## A comparison of maximum atomic spin moment and maximum gap near the Fermi level in point defects in crystals that contain nitrogen

For this report, 8 point defects in crystals that contain nitrogen were studied. Their maximum atomic spin moment and maximum gap near the Fermi level, as calculated with mBEEF in VASP, are shown in the table. Before these calculations, the crystal structures were relaxed with HSE06, which is another method.

```
crystal   crystal structure                                      defect  max. spin moment of an atom (μB)  max. gap near the Fermi level (eV)
Si3Sn3N8                 C2  Sn vacancy (site 2 of 2), cell of 27 atoms                               0.6                                 0.5
ZnGeN2               Pna2_1                  Si-doped, cell of 32 atoms                               0.2                                 0.7
GaN             zinc blende                  Se-doped, cell of 32 atoms                               0.4                                 0.9
AgCSN                  Pnnm                  Sb-doped, cell of 64 atoms                               0.2                                 2.0
ZnCN2                 I-42d                  Ga-doped, cell of 32 atoms                               0.6                                 2.1
Mg2AsN3              Cmc2_1                   S-doped, cell of 48 atoms                               0.2                                 2.5
HC2N3                Cmc2_1                 H vacancy, cell of 47 atoms                               0.6                                 3.8
Si2N2O               Cmc2_1                  Cd-doped, cell of 40 atoms                               0.5                                 4.5
```

In this table, there is no clear relation between the maximum gap near the Fermi level and the maximum atomic spin moment. The largest maximum gap near the Fermi level is found for Cd-doped Si2N2O and the smallest for the Sn vacancy in Si3Sn3N8, with values of 4.5 eV and 0.5 eV.